### Calculated volume per atom and density of crystals that contain titanium

The following table holds calculated volume per atom and density for 11 crystals that contain titanium. The calculations used PET-MAD-S 1.6 and were run in UPET. The mean atomic mass requires no calculation of the crystal. It follows from the formula alone.

```
crystal       structure  mean atomic mass (u)  volume per atom (Å³)  density (g/cm³)
Ti2GeO6              C2                  29.4                16.683            2.924
TiS2             rutile                  37.3                19.458            3.186
Ti3NbAl2N2         P3m1                  39.8                13.379            4.941
Ti2ZnCdSe2C2       Pmm2                  56.9                18.491            5.113
ZrTi2C3          I4/mmm                  37.2                11.299            5.462
Ti5NbN6            C2/m                  34.7                 9.735            5.918
TiTaSi4            F222                  56.9                14.093            6.700
BaSrHfTiO6          I-4                  54.7                13.243            6.863
ZrHf2TiO8          Amm2                  52.0                10.909            7.916
Ti3Bi4O12        I4/mmm                  61.7                12.493            8.195
Ti2TaCu3           P3m1                  77.9                14.729            8.781
```

Of the crystals in the table, Ti2TaCu3 has the highest density, 8.781 g/cm³, and Ti2GeO6 the lowest density, 2.924 g/cm³. As a tendency, the mean atomic mass is higher in those crystals whose density is higher. Ti5NbN6 and Ti3NbAl2N2 go against this tendency: Ti5NbN6 has the higher density of the two (5.918 g/cm³ against 4.941 g/cm³), yet its mean atomic mass, 34.7 u, is lower than that of Ti3NbAl2N2, 39.8 u. In Ti3NbAl2N2 the atoms weigh more on average than in Ti5NbN6, yet Ti3NbAl2N2 is less dense. The reason is the larger volume per atom, 13.379 Å³ as against 9.735 Å³. The calculations say nothing about whether each of these crystals can be made. Some of them have so far existed only on paper.